For 6 point defects in crystals that contain palladium, the table gives the density of states near the Fermi level and change in volume per atom as calculated with WC in SIESTA.

| crystal | crystal structure | defect | DOS within 0.4 eV of the Fermi level (states/eV per atom) | change in volume (%) |
|---|---|---|---|---|
| BaPd2As2 | P4/mmm | 25% Sb | 0.476 | 4.7 |
| SrPd2 | cubic Laves | Co-doped, cell of 24 atoms | 0.569 | -1.2 |
| Ba2Pd4BiAs3 | I4mm | 25% Cu | 0.374 | -0.8 |
| TiNi2PdSi4 | Pm | 25% Al | 0.603 | 1.4 |
| PdPt3Si2Ge2 | Pm | 25% Ga | 0.244 | -0.6 |
| SrPd2As2 | P4/mmm | 25% In | 0.378 | 6.2 |

TiNi2PdSi4 with 25% Al shows the highest density of states near the Fermi level in the table, at 0.603 states/eV per atom, while PdPt3Si2Ge2 with 25% Ga has the lowest, at 0.244 states/eV per atom. We find no clear link between change in volume per atom and density of states near the Fermi level in these data.